Using GPAW 26.7.0 at the MS2 level, the minimum direct gap, electron affinity and ionisation energy were obtained for 7 sheets that contain sulfur. They are listed below. Before these calculations, the structures were relaxed with PBE+D3(BJ).

```
crystal                          form  minimum direct gap (eV)  electron affinity (eV)  ionisation energy (eV)
MoS2     turned 180°, S over a hollow                     1.75                    4.35                    5.62
WS2                      single layer                     1.97                    3.87                    5.84
Al2SeS                       2 layers                     2.90                    4.05                    6.10
GaS            turned 180°, S over Ga                     2.71                    3.91                    6.18
InS                      single layer                     2.29                    4.39                    6.60
HfS2                         2 layers                     2.23                    5.23                    6.61
SnS2           turned 180°, S over Sn                     2.06                    5.17                    7.01
```

Where the electron affinity is larger, the ionisation energy is mostly higher too. The tendency does not hold for MoS2 and GaS. Although MoS2 has the larger electron affinity of the two (4.35 eV, 3.91 eV), its ionisation energy of 5.62 eV is lower than the 6.18 eV of GaS.